### Calculation of density of states near the Fermi level, outward shift of the neighbours and maximum shift of a host atom for point defects in crystals that contain tantalum

The table lists the density of states near the Fermi level, outward shift of the neighbours and maximum shift of a host atom of 20 point defects in crystals that contain tantalum, as calculated at the r2SCAN level with VASP.

```
crystal      crystal structure                                                      defect  DOS within 0.4 eV of the Fermi level (states/eV per atom)  mean outward shift of neighbours (Å)  max. shift of a host atom (Å)
Hf2Ta3C5                  R-3m                                Hf vacancy, cell of 29 atoms                                                      0.253                                 0.101                           0.11
TaNb3N4                   Pmm2                  Nb vacancy (site 3 of 3), cell of 31 atoms                                                      0.246                                 0.081                           0.11
TaMoCN                   P-6m2                                 C vacancy, cell of 31 atoms                                                      0.396                                 0.076                           0.14
TaS2                         –                         Ta vacancy, sheet, cell of 35 atoms                                                      0.366                                 0.033                           0.14
TiTaNb2C4                 P2/m                         Nb-on-Ti antisite, cell of 32 atoms                                                      0.326                                 0.023                           0.03
TaNb3C4                  Pm-3m                                Nb vacancy, cell of 31 atoms                                                      0.329                                 0.021                           0.07
HfTaAlC                  P-3m1                         Ta-on-Al antisite, cell of 32 atoms                                                      0.369                                 0.012                           0.07
Ta2NbIr                Heusler                         Ir-on-Nb antisite, cell of 32 atoms                                                      0.609                                -0.002                           0.02
TaNbC                     P3m1                         Ta-on-Nb antisite, cell of 27 atoms                                                      0.282                                -0.009                           0.01
TaW2CN2                   P3m1          N vacancy (next to 3 Ta and 3 W), cell of 23 atoms                                                      0.283                                -0.011                           0.05
HfTaNb2N4                 P3m1                         Ta-on-Hf antisite, cell of 32 atoms                                                      0.248                                -0.018                           0.02
TaNbW5Mo                   R3m                          W-on-Ta antisite, cell of 32 atoms                                                      0.396                                -0.021                           0.02
TiTaSi4                   F222                         Ti-on-Ta antisite, cell of 36 atoms                                                      0.261                                -0.024                           0.05
HfTaNbC3                  P3m1                         Ta-on-Hf antisite, cell of 24 atoms                                                      0.296                                -0.033                           0.03
TaNbAsP                     Cm  P-on-As antisite (next to 2 Nb and 4 Ta), cell of 24 atoms                                                      0.198                                -0.044                           0.05
HfTi2TaSi8                  Pm                  Si vacancy (site 2 of 8), cell of 23 atoms                                                      0.272                                -0.053                           0.34
Ta3AlC2               P6_3/mmc                          C-on-Al antisite, cell of 48 atoms                                                      0.227                                -0.057                           0.12
TaNb2Al12Mo               Pmmm                  Al vacancy (site 6 of 6), cell of 31 atoms                                                      0.259                                -0.057                           0.13
TaNbW2                    Pmmm                                Nb vacancy, cell of 31 atoms                                                      0.706                                -0.075                           0.10
Ta4GaSe8                 F-43m           Ga-on-Se antisite (3-fold site), cell of 26 atoms                                                      0.299                                -0.212                           0.26
```

The density of states near the Fermi level and the outward shift of the neighbours appear to be unrelated within this set. The extremes of the outward shift of the neighbours are given by the Hf vacancy in Hf2Ta3C5 with 0.101 Å at the upper end and by the Ga-on-Se antisite in Ta4GaSe8 with -0.212 Å at the lower end. Although the Ta-on-Hf antisite in HfTaNbC3 and the Ga-on-Se antisite in Ta4GaSe8 have almost equal densities of states near the Fermi level (0.296 states/eV per atom and 0.299 states/eV per atom), a clear difference in the outward shift of the neighbours is found, with -0.033 Å against -0.212 Å.